8 elemental crystals are listed below with their density, longitudinal speed of sound, estimated Vickers hardness and transverse speed of sound. All values were calculated with MACE-MPA-0 in MACE.

```
crystal  structure  density (g/cm³)  longitudinal speed of sound (km/s)  estimated Vickers hardness (GPa)  transverse speed of sound (km/s)
C         P4_32_12             3.64                                16.9                              67.3                              11.1
C              R-3             3.62                                16.8                              68.5                              11.2
C          diamond             3.48                                16.0                              60.6                              10.7
Si         diamond             2.28                                 8.2                               7.4                               4.6
Si            Cmcm             2.15                                 7.7                               6.2                               4.4
Si            Ia-3             2.53                                 7.3                               7.5                               4.4
Ge        P4_32_12             5.49                                 4.5                               5.5                               2.6
Sn         diamond             5.51                                 3.0                               1.6                               1.4
```

Across these crystals, the density does not follow the transverse speed of sound in any clear way. Si (Cmcm) sits at the bottom in density with 2.15 g/cm³. Sn sits at the top with 5.51 g/cm³.